Calculated lattice parameter a, density of states near the Fermi level and elastic constant C12 of crystals with the Heusler structure that contain copper

The table lists the calculated lattice parameter a, density of states near the Fermi level and elastic constant C12 of 12 crystals with the Heusler structure that contain copper, obtained at the PBE level with VASP.

```json
[
  {"crystal": "CuAg2Sn", "a (Å)": 6.617, "DOS within 0.2 eV of the Fermi level (states/eV per atom)": 0.22, "C12 (GPa)": 85.64},
  {"crystal": "Zn2CuAu", "a (Å)": 6.179, "DOS within 0.2 eV of the Fermi level (states/eV per atom)": 0.25, "C12 (GPa)": 116.53},
  {"crystal": "ZrAlCu2", "a (Å)": 6.252, "DOS within 0.2 eV of the Fermi level (states/eV per atom)": 0.33, "C12 (GPa)": 107.98},
  {"crystal": "Al2CuRh", "a (Å)": 6.002, "DOS within 0.2 eV of the Fermi level (states/eV per atom)": 0.36, "C12 (GPa)": 144.02},
  {"crystal": "ZrCdCu2", "a (Å)": 6.416, "DOS within 0.2 eV of the Fermi level (states/eV per atom)": 0.37, "C12 (GPa)": 94.60},
  {"crystal": "ScInCu2", "a (Å)": 6.429, "DOS within 0.2 eV of the Fermi level (states/eV per atom)": 0.38, "C12 (GPa)": 80.97},
  {"crystal": "CuRh2Sn", "a (Å)": 6.218, "DOS within 0.2 eV of the Fermi level (states/eV per atom)": 0.40, "C12 (GPa)": 156.01},
  {"crystal": "CuHg2Sn", "a (Å)": 7.098, "DOS within 0.2 eV of the Fermi level (states/eV per atom)": 0.48, "C12 (GPa)": 55.75},
  {"crystal": "Al2CoCu", "a (Å)": 5.838, "DOS within 0.2 eV of the Fermi level (states/eV per atom)": 0.53, "C12 (GPa)": 129.05},
  {"crystal": "Ni2CuSb", "a (Å)": 5.997, "DOS within 0.2 eV of the Fermi level (states/eV per atom)": 0.53, "C12 (GPa)": 146.04},
  {"crystal": "Ni2CuSn", "a (Å)": 5.991, "DOS within 0.2 eV of the Fermi level (states/eV per atom)": 0.56, "C12 (GPa)": 148.32},
  {"crystal": "TiTaCu2", "a (Å)": 6.197, "DOS within 0.2 eV of the Fermi level (states/eV per atom)": 1.16, "C12 (GPa)": 151.28}
]
```

Crystals with a higher elastic constant C12 mostly had a smaller lattice parameter a. The tendency did not hold for CuRh2Sn and Al2CoCu. Although CuRh2Sn had the higher elastic constant C12, 156.01 GPa against 129.05 GPa, its lattice parameter a was larger (6.218 Å against 5.838 Å). No crystal in the table exceeded the elastic constant C12 of CuRh2Sn, which came to 156.01 GPa, and none fell below the 55.75 GPa of CuHg2Sn.